**Crystals that contain oxygen: band gap, density and volume per atom**

The data cover 9 crystals that contain oxygen. For each one the table gives the band gap, density and volume per atom. We calculated them with SOGGA, using VASP.

| crystal | structure | band gap (eV) | density (g/cm³) | volume per atom (Å³) |
|---|---|---|---|---|
| CdCoO2 | P4/nmm | 0.0 | 7.542 | 11.2 |
| BeO | P4_2/mnm | 7.0 | 2.907 | 7.1 |
| LaYV2O8 | I-4 | 2.8 | 5.140 | 12.3 |
| BaTiO3 | P4mm | 1.8 | 6.173 | 12.5 |
| LaScO3 | P-6m2 | 1.4 | 4.233 | 18.2 |
| CuWO4 | P-1 | 0.0 | 7.885 | 10.9 |
| BaWMoO6 | P312 | 0.0 | 6.267 | 15.1 |
| WO3 | ReO3 type | 0.5 | 6.995 | 13.8 |
| BaSrScBiO6 | R3 | 2.1 | 6.768 | 14.1 |

LaScO3 has the largest volume per atom in the table, 18.2 Å³. BeO has the smallest volume per atom, 7.1 Å³. The band gap does not follow the volume per atom in any clear way in these data.